## Band gap and effective electron mass for crystals that contain tantalum

Here are band gap and effective electron mass for 12 crystals that contain tantalum. The calculations used revPBE and were carried out in SIESTA 5.4.2. The structures used here come from an earlier relaxation with PBE. The mean atomic mass follows directly from the formula of each crystal.

```
crystal	structure	band gap (eV)	electron mass (mₑ)	mean atomic mass (u)
Ba2Ta2O7	Fd-3m	0.898	0.8	68.05
Ba2TaInO6	P4/mmm	0.950	0.5	66.64
Ba2TaGaO6	P4/mmm	1.216	0.4	62.13
Ba2ScTaO6	P4/mmm	1.090	0.5	59.66
Sr2Ta2O7	Fd-3m	1.520	0.8	59.01
Ta2Zn2O7	Fd-3m	1.953	0.3	54.97
SrYTaZnO6	F-43m	2.722	0.8	51.89
Ca2Ta2O7	Fd-3m	2.235	0.7	50.37
NaLiTa2O6	R3	3.321	0.9	48.78
NaLiTaNbO6	R3	3.193	1.4	39.98
Li2TaNbO6	R-3	2.722	0.6	38.37
TaNbV2O10	Pm	1.490	2.1	38.27
```

A higher mean atomic mass tends to go with a smaller band gap. Compare SrYTaZnO6 with TaNbV2O10. The mean atomic mass of SrYTaZnO6, 51.89 u, is higher than the 38.27 u of TaNbV2O10. The band gap of SrYTaZnO6, 2.722 eV, is larger than the 1.490 eV of TaNbV2O10. This goes against the tendency. The 3 crystals that contain lithium have a mean band gap of 3.079 eV. The others have a mean of 1.564 eV. The data do not establish that all of these crystals can be made. A number of them have only been calculated.